### Crystals that contain lead: minimum direct gap and effective hole mass

For 6 crystals that contain lead, minimum direct gap and effective hole mass were calculated with r2SCAN+rVV10 using the unnamed plane-wave code. The results are given below.

| crystal | structure | minimum direct gap (eV) | hole mass (mₑ) |
|---|---|---|---|
| Pb3I5Br | P3m1 | 2.5 | 1.390 |
| ZnSnPbSe4 | I-4 | 1.4 | 1.212 |
| HgPbS2 | P3m1 | 1.1 | 0.654 |
| SiPbS4 | P-4m2 | 1.1 | 1.132 |
| Cs2GePbI6 | Fm-3m | 1.0 | 0.088 |
| WPbSe4 | I4_1/a | 0.8 | 0.734 |

Crystals with a larger minimum direct gap tend to have a larger effective hole mass as well. Compared with WPbSe4, HgPbS2 has a larger minimum direct gap (1.1 eV against 0.8 eV) but a smaller effective hole mass (0.654 mₑ against 0.734 mₑ), contrary to the tendency.